# Calculated surface energy, ionisation energy, mean nearest-neighbour distance and electron affinity of films that contain sodium

The table below lists the surface energy, ionisation energy, mean nearest-neighbour distance and electron affinity of 10 films that contain sodium, and every value in it was calculated with r2SCAN in VASP.

| crystal | crystal structure | film | surface energy (J/m²) | ionisation energy (eV) | mean nearest-neighbour distance (Å) | electron affinity (eV) |
|---|---|---|---|---|---|---|
| CsNa2Bi(110) | Heusler | 8.6 Å | 0.309 | 2.8 | 3.4050 | 2.758 |
| Na3Sb(0001) | P6_3/mmc | 14.3 Å | 0.299 | 2.9 | 3.0935 | 1.857 |
| NaLaTe2(10-10) | R-3m | 4.0 Å | 0.545 | 4.6 | 3.0218 | 3.698 |
| NaZnSb(100) | P4/nmm | 11.0 Å | 0.423 | 3.7 | 2.8359 | 3.479 |
| Na3P(10-10) | P6_3/mmc | 4.3 Å | 0.533 | 2.2 | 2.6407 | 2.002 |
| NaCrS2(11-20) | R-3m | 5.3 Å | 1.081 | 4.1 | 2.4102 | 3.948 |
| NaBiF6(001) | Fm-3m | 13.0 Å | 0.113 | 10.4 | 2.0338 | 6.798 |
| Na2CuF4(010) | P2_1/c | 4.6 Å | 0.422 | 6.2 | 1.9844 | 3.806 |
| NaNiO2(100) | C2/m | 7.5 Å | 1.268 | 5.8 | 1.9704 | 5.559 |
| NaIO4(001) | I4_1/a | 14.7 Å | 0.250 | 8.7 | 1.8914 | 5.944 |

There is a clear trend between the ionisation energy and the electron affinity. On the whole, the crystals with a higher ionisation energy also show a larger electron affinity. Not every pair follows the trend, however. Na3Sb(0001) has a higher ionisation energy than CsNa2Bi(110), with 2.9 eV compared with 2.8 eV, but its electron affinity of 1.857 eV is smaller than the 2.758 eV of CsNa2Bi(110).